## Crystals of space group R-3m: density, effective hole mass, formation energy and mean nearest-neighbour distance

Calculated values of the density, effective hole mass, formation energy and mean nearest-neighbour distance for 6 crystals of space group R-3m are collected in the table. The calculations used LDA in CP2K 2026.2.

```
crystal     density (g/cm³)  hole mass (mₑ)  formation energy (eV/atom)  mean nearest-neighbour distance (Å)
Ca2SbI                 4.25           0.434                      −1.492                               3.1044
La2SeCl2F2             5.18           0.869                      −3.189                               2.6549
Cs2CdPbF6              6.14           1.524                      −2.607                               2.4283
Ca2AsI                 4.05           0.532                      −1.650                               2.9724
Ca2PI                  3.56           0.601                      −1.639                               2.9267
NaLaTe2                5.31           0.670                      −1.395                               3.1886
```

On the whole, the density is higher where the effective hole mass is larger. Ca2PI goes against this tendency. Its effective hole mass is larger than that of Ca2SbI (0.601 mₑ against 0.434 mₑ), yet its density, 3.56 g/cm³, is lower than the 4.25 g/cm³ of Ca2SbI. The series Ca2PI 0.601 mₑ, Ca2AsI 0.532 mₑ, Ca2SbI 0.434 mₑ replaces one element by the next in its group, and each step lowers the effective hole mass.